Table of distance to the site's neighbours, maximum gap near the Fermi level and change in volume per atom for point defects in crystals that contain magnesium

Using GPAW with PBEsol, the distance to the site's neighbours, maximum gap near the Fermi level and change in volume per atom were computed for 6 point defects in crystals that contain magnesium. The table below summarises the results.

```
crystal    crystal structure                                            defect  mean distance to neighbours (Å)  max. gap near the Fermi level (eV)  change in volume (%)
MgCdSeS                  R3m                                          14.3% Br                            2.804                                1.51                   2.3
MgCdTe2                  R3m  25% V, +0.75% biaxial strain in the (0001) plane                            2.697                                0.55                  -1.2
MgSiN2                Pna2_1                         S-doped, cell of 32 atoms                            2.241                                3.28                   4.5
MgZrTiO5                Amm2                                             10% N                            2.099                                1.64                   1.4
MgZnGe2O6                 R3                        Sb-doped, cell of 40 atoms                            2.051                                2.43                   3.2
Mg3Zn4O7                  Cm                                           14.3% N                            1.995                                1.13                   0.6
```

The largest maximum gap near the Fermi level in the table was that of S-doped MgSiN2 (3.28 eV), and the smallest was that of MgCdTe2 with 25% V (0.55 eV). Crystals with a larger change in volume per atom tended to have a larger maximum gap near the Fermi level as well. One exception was MgCdSeS with 14.3% Br, whose change in volume per atom of 2.3 % was larger than the 1.4 % of MgZrTiO5 with 10% N, while its maximum gap near the Fermi level, 1.51 eV, was smaller than that of MgZrTiO5 with 10% N, 1.64 eV.